Computed band gaps across crystals of space group P1 that contain lead

Here are calculated values for 14 crystals of space group P1 that contain lead, covering band gaps, obtained with PBEsol using GPAW 26.7.0. The mean atomic mass column comes straight from the chemical formula rather than from the calculations.

```
crystal         band gap (eV)  mean atomic mass (u)
BaPb2As2O8               3.17                    64
SiGe2PbN4O2              1.60                    47
GePbSeS3                 0.66                    76
GePbBi2Te5               0.29                   148
Si10Ge5Pb                0.22                    53
Si3Ge5SnPb               0.20                    77
SiGeSnPb2C3              0.17                    84
Ge2SnPbBi4Te10           0.15                   144
SiGe10Pb                 0.00                    80
ZrSi3Ge5Pb               0.00                    75
Si4Ge4SnPb3              0.00                    95
Si6PbC                   0.00                    48
Si4Ge6SnPb               0.00                    73
Si4Ge4Sn3Pb              0.00                    81
```

Taking only the 10 crystals that contain silicon, the average band gap is 0.22 eV, compared with 1.07 eV for those that do not. There is no obvious connection between the mean atomic mass and the band gap across these crystals.